**Computed elastic constant C12, estimated Vickers hardness and elastic constant C11 of crystals of two elements**

Calculations with MACE-MPA-0+D3(BJ), performed in MACE, yield the elastic constant C12, estimated Vickers hardness and elastic constant C11 of the 11 crystals of two elements listed below.

\begin{tabular}{lrrrr}
\hline
crystal & structure & C12 (GPa) & estimated Vickers hardness (GPa) & C11 (GPa) \\
\hline
InSb & zinc blende & 39.05 & 2.6 & 56 \\
GaSb & zinc blende & 44.85 & 3.9 & 73 \\
AlSb & zinc blende & 50.66 & 3.8 & 84 \\
GaSb & wurtzite & 41.54 & 4.1 & 92 \\
GaAs & zinc blende & 57.87 & 5.5 & 106 \\
InP & wurtzite & 59.97 & 4.2 & 109 \\
GaP & zinc blende & 64.64 & 6.0 & 119 \\
AlAs & zinc blende & 76.88 & 5.3 & 120 \\
GaAs & wurtzite & 57.83 & 5.2 & 124 \\
GaN & wurtzite & 112.42 & 15.1 & 314 \\
AlN & wurtzite & 139.65 & 16.3 & 374 \\
\hline
\end{tabular}

Crystals with a higher elastic constant C12 tend to have a higher estimated Vickers hardness as well. The tendency does not hold for AlSb and GaSb (wurtzite). With an elastic constant C12 of 50.66 GPa, AlSb exceeds GaSb (wurtzite) (41.54 GPa), but the estimated Vickers hardness of AlSb, 3.8 GPa, is lower than that of GaSb (wurtzite), 4.1 GPa.